Results for crystals that contain zinc: transverse speed of sound, Young's modulus and volume per atom

Using PET-OMAD-S in UPET 0.3.1, we obtain the transverse speed of sound, Young's modulus and volume per atom of 7 crystals that contain zinc. The table below lists the results. The calculations do not establish that all of these crystals can be made. Several of them exist only in theory.

```
crystal             transverse speed of sound (km/s)  Young's modulus (GPa)  volume per atom (Å³)
Mg5ZnTe6 (P31m)                                1.745                  33.35                32.431
Mg2ZnCd4Se7 (R3m)                              1.721                  40.16                26.733
Zn5Te2SeS2 (I-4m2)                             2.320                  72.86                23.152
Zn3CdTeS3 (P3m1)                               2.230                  64.27                22.684
LiYZnP2 (Pmmm)                                 3.093                 111.05                16.216
Li2ZnGe (F-43m)                                2.688                  80.55                14.002
ZnSiN2 (R-3m)                                  4.519                 314.09                 8.510
```

The transverse speed of sound ranges from 1.721 km/s for Mg2ZnCd4Se7 to 4.519 km/s for ZnSiN2. In most cases, a crystal with a higher transverse speed of sound also has a higher Young's modulus. An exception is Mg5ZnTe6: its transverse speed of sound of 1.745 km/s is higher than that of Mg2ZnCd4Se7 (1.721 km/s), while its Young's modulus of 33.35 GPa is lower than that of Mg2ZnCd4Se7 (40.16 GPa). The 3 crystals that contain tellurium have a mean transverse speed of sound of 2.098 km/s, the others a mean of 3.005 km/s.